### Electron affinity, mean nearest-neighbour distance and minimum direct gap computed for films with (010) faces

We calculated the electron affinity, mean nearest-neighbour distance and minimum direct gap of 16 films with (010) faces with PBEsol, using Quantum ESPRESSO. The results are listed below.

```
crystal,crystal structure,film,electron affinity (eV),mean nearest-neighbour distance (Å),minimum direct gap (eV)
YSc2N3(010),Immm,4.6 Å,2.7,2.1507,0.42
ZrO2(010),P2_1/c,10.4 Å,1.5,2.0330,2.09
MgGeN2(010),Pna2_1,13.3 Å,3.3,1.8879,2.24
SnSiO4(010),P2_1/c,9.1 Å,5.8,1.7875,2.00
SiGeN2O(010),Cc,11.3 Å,4.2,1.6892,2.51
Ga3InP4(010),Cm,7.8 Å,4.2,2.3554,1.62
Nb2O5(010),Pmmn,19.3 Å,4.7,1.8629,1.82
Sc4InN5(010),Immm,9.0 Å,3.3,2.1965,0.72
Al3GaIn2As3P3(010),Cm,12.1 Å,4.2,2.4013,1.40
GaIn2AsP2(010),Imm2,18.4 Å,4.2,2.4364,0.76
YIn2Cu3O6(010),C2/m,10.1 Å,3.8,1.8959,0.85
HfTiO4(010),P2_12_12,10.2 Å,3.9,1.8905,2.93
In2SbAs(010),Cm,6.7 Å,4.5,2.6795,0.53
AlIn2P3(010),Imm2,6.1 Å,4.7,2.4380,0.93
CaCdS2O8(010),Amm2,3.5 Å,4.1,1.6295,3.26
GaBSO2(010),Ima2,13.5 Å,5.1,1.6567,1.22
```

The minimum direct gap ranges from 0.42 eV for YSc2N3(010) to 3.26 eV for CaCdS2O8(010). There is a tendency for the mean nearest-neighbour distance to be smaller when the minimum direct gap is larger. ZrO2(010) and GaBSO2(010) run counter to this tendency. The minimum direct gap of ZrO2(010) (2.09 eV) exceeds that of GaBSO2(010) (1.22 eV), whereas the mean nearest-neighbour distance of ZrO2(010) (2.0330 Å) is larger than that of GaBSO2(010) (1.6567 Å).